## Lattice parameter a and bulk modulus of crystals with the fluorite structure, calculated values

The following table holds 11 crystals with the fluorite structure together with their lattice parameter a and bulk modulus, all calculated by me with PET-MAD-S 1.6 in UPET 0.3.1.

| crystal | a (Å) | bulk modulus (GPa) |
|---|---|---|
| BaBr2 | 7.72 | 25.4 |
| SrCl2 | 6.99 | 38.8 |
| PtPb2 | 6.77 | 70.1 |
| CaCl2 | 6.70 | 44.9 |
| BaF2 | 6.19 | 61.0 |
| LiGa2 | 5.87 | 40.1 |
| SnH2 | 5.34 | 52.2 |
| SbO2 | 5.28 | 198.1 |
| ZrO2 | 5.08 | 245.5 |
| HfO2 | 5.05 | 268.6 |
| TiO2 | 4.80 | 272.1 |

I find the highest bulk modulus for TiO2 (272.1 GPa) and the lowest for BaBr2 (25.4 GPa). The bulk modulus and the lattice parameter a tend to move in opposite directions: where the bulk modulus is higher, the lattice parameter a is mostly smaller. One counterexample is PtPb2 compared with LiGa2. Its bulk modulus is higher (70.1 GPa versus 40.1 GPa), while its lattice parameter a is larger (6.77 Å versus 5.87 Å). The 4 crystals that contain oxygen have a mean bulk modulus of 246.1 GPa. For the others the mean is 47.5 GPa. Down the group, the bulk modulus goes up at some steps and down at others: TiO2 272.1 GPa, ZrO2 245.5 GPa, HfO2 268.6 GPa.